Sheets that contain tellurium, energy above the bulk and layer spacing

Here are 11 sheets that contain tellurium. Their energy above the bulk and layer spacing were calculated with PBE+D3(BJ) in VASP 6.6.1.

| crystal | form | energy above the bulk (J/m²) | layer spacing (Å) |
|---|---|---|---|
| ZrVTe2Se2 | 2 layers | 0.582 | 6.29 |
| GaTlTeS | 4 layers | 0.334 | 8.21 |
| Fe2TeSe | 3 layers | 0.599 | 6.02 |
| LaYTe6 | 2 layers | 0.400 | 12.84 |
| Pt3Te2 | 3 layers | 0.800 | 8.22 |
| Mo3Te2S4 | 2 layers | 0.671 | 6.38 |
| InBiTeSe2 | 2 layers | 0.405 | 9.52 |
| ZrHfTeSe3 | 2 layers | 0.461 | 6.27 |
| Pt2TeSe2S | 3 layers | 0.849 | 9.65 |
| Pt2TeS | 4 layers | 0.985 | 6.43 |
| NbW3Te6Se2 | 2 layers | 0.611 | 13.32 |

Pt2TeS tops the table in energy above the bulk with 0.985 J/m², while GaTlTeS sits at the bottom with 0.334 J/m². Here the layer spacing and the energy above the bulk look unrelated. Mo3Te2S4 and Pt2TeS have nearly the same layer spacing (6.38 Å, 6.43 Å) but clearly different energy above the bulk: 0.671 J/m² vs 0.985 J/m².